### Table of Young's modulus, mean nearest-neighbour distance and birefringence: crystals of space group R3

The table below lists the Young's modulus, mean nearest-neighbour distance and birefringence of 9 crystals of space group R3, which I calculated with PBEsol in VASP.

| crystal | Young's modulus (GPa) | mean nearest-neighbour distance (Å) | birefringence, extraordinary less ordinary index |
|---|---|---|---|
| Ca2TiSnO6 | 155 | 2.04 | -0.1876 |
| LuYScAlO6 | 206 | 2.01 | -0.0782 |
| Sc2AlBiO6 | 200 | 2.00 | -0.0295 |
| YGa2InO6 | 178 | 2.00 | -0.0741 |
| LuScAlInO6 | 199 | 2.00 | -0.0680 |
| YScAlInO6 | 208 | 1.99 | -0.0738 |
| Mg2SiSnO6 | 244 | 1.88 | -0.1073 |
| Mg2SiGeO6 | 280 | 1.85 | -0.0765 |
| B6PN5 | 677 | 1.61 | 0.0515 |

The mean nearest-neighbour distance ranges from 1.61 Å for B6PN5 to 2.04 Å for Ca2TiSnO6. Sorting by Young's modulus roughly reverses the order by mean nearest-neighbour distance, since higher Young's moduli tend to come with smaller mean nearest-neighbour distances. LuYScAlO6 and YGa2InO6 go against this. LuYScAlO6 has the higher Young's modulus of the two, 206 GPa compared with 178 GPa, but its mean nearest-neighbour distance, 2.01 Å, is larger than the 2.00 Å of YGa2InO6.